Crystals of three elements: calculated density, Debye temperature and Poisson's ratio

We compute the density, Debye temperature and Poisson's ratio of 15 crystals of three elements with PET-OMat-S+D3(BJ), using UPET, and collect the results in the table below.

| crystal | structure | density (g/cm³) | elastic Debye temperature (K) | Poisson's ratio |
|---|---|---|---|---|
| Mg3ZnO4 | P4/mmm | 4.4 | 776 | 0.2317 |
| V2Cd2O7 | Fd-3m | 5.8 | 576 | 0.2808 |
| LiAl5S8 | F-43m | 2.7 | 514 | 0.2785 |
| AlIn3N4 | P-43m | 6.2 | 457 | 0.2900 |
| LaYSe3 | Pnma | 5.6 | 226 | 0.3205 |
| In2SbP | Pmn2_1 | 5.3 | 234 | 0.2814 |
| KBaI3 | Pnma | 3.9 | 96 | 0.3353 |
| CuInS2 | P-4m2 | 4.8 | 272 | 0.3517 |
| SnSO | P2_13 | 5.8 | 259 | 0.4032 |
| HfVO4 | P2_1 | 7.8 | 555 | 0.2597 |
| Sr4SeS3 | Pm-3m | 3.9 | 316 | 0.2320 |
| ZnCdO2 | P3m1 | 6.1 | 280 | 0.3949 |
| Si7SnC8 | Cm | 3.9 | 957 | 0.1810 |
| MgSiP2 | I-42d | 2.3 | 456 | 0.3139 |
| B6SbP5 | P31m | 3.8 | 861 | 0.1449 |

The table spans Debye temperature values between 96 K, for KBaI3, and 957 K, for Si7SnC8. The Poisson's ratio and the Debye temperature run in opposite directions: where the Poisson's ratio is higher, the Debye temperature is usually lower. V2Cd2O7 and Sr4SeS3 illustrate a departure: the Poisson's ratio is 0.2808 for V2Cd2O7 and 0.2320 for Sr4SeS3, but the Debye temperature of V2Cd2O7 (576 K) is higher than that of Sr4SeS3 (316 K). Another exception involves KBaI3 and SnSO. Here SnSO shows the higher Poisson's ratio, 0.4032 against 0.3353, and nevertheless a higher Debye temperature, 259 K against 96 K for KBaI3. Mg3ZnO4 and Sr4SeS3 have nearly the same Poisson's ratio (0.2317 and 0.2320) but clearly different Debye temperature (776 K and 316 K).